Crystals that contain cadmium and their minimum direct gaps

Listed below are 11 crystals that contain cadmium together with their minimum direct gaps. These values were obtained from calculations with HSE06@PBE performed in GPAW. Structural relaxation had been carried out separately, with PBEsol, prior to these calculations. Values of the mean atomic mass were taken from the chemical formula and did not come from the calculations.

```
crystal	structure	mean atomic mass (u)	minimum direct gap (eV)
Cs2CdSnCl6	P4/mmm	70.96	1.85
Cd3HgTe4	P3m1	131.03	0.86
Cd2Sn2SeS3	Cm	79.67	1.05
SrCdSbF	P4/nmm	85.20	1.36
MgCdAs2O7	C2	36.23	4.38
Ba2CdHgSe4	Pmn2_1	112.94	1.80
HfCdO3	R3c	67.78	4.02
CaCdC2O6	R-3	27.25	6.35
Cd8Se7S	Pm	92.76	1.51
Mg5Cd3Se8	P222	68.16	2.65
Cd3TeO6	P2_1/c	56.08	2.22
```

Crystals with a larger minimum direct gap generally had a lower mean atomic mass. This did not hold for Ba2CdHgSe4 and Cd2Sn2SeS3. The minimum direct gap of Ba2CdHgSe4, 1.80 eV, exceeded that of Cd2Sn2SeS3, 1.05 eV, but the mean atomic mass of Ba2CdHgSe4 was higher, at 112.94 u against 79.67 u. The largest minimum direct gap in the table was found for CaCdC2O6 (6.35 eV), the smallest for Cd3HgTe4 (0.86 eV).